## Minimum direct gap and bulk modulus of crystals with the cubic perovskite structure that contain oxygen

This table holds calculated minimum direct gap and bulk modulus for 6 crystals with the cubic perovskite structure that contain oxygen. The method is revPBE, the program SIESTA.

| crystal | minimum direct gap (eV) | bulk modulus (GPa) |
|---|---|---|
| GeSiO3 | 2.582 | 196.5 |
| BaZrO3 | 3.360 | 139.8 |
| SiPbO3 | 2.784 | 180.9 |
| CaSiO3 | 4.037 | 191.5 |
| SnSiO3 | 2.305 | 201.6 |
| LaScO3 | 2.878 | 150.9 |

Crystals with a higher bulk modulus mostly have a smaller minimum direct gap. Against this tendency, CaSiO3 has a higher bulk modulus than LaScO3 (191.5 GPa against 150.9 GPa) and yet a larger minimum direct gap (4.037 eV against 2.878 eV). The largest minimum direct gap in the table belongs to CaSiO3, 4.037 eV, the smallest to SnSiO3, 2.305 eV.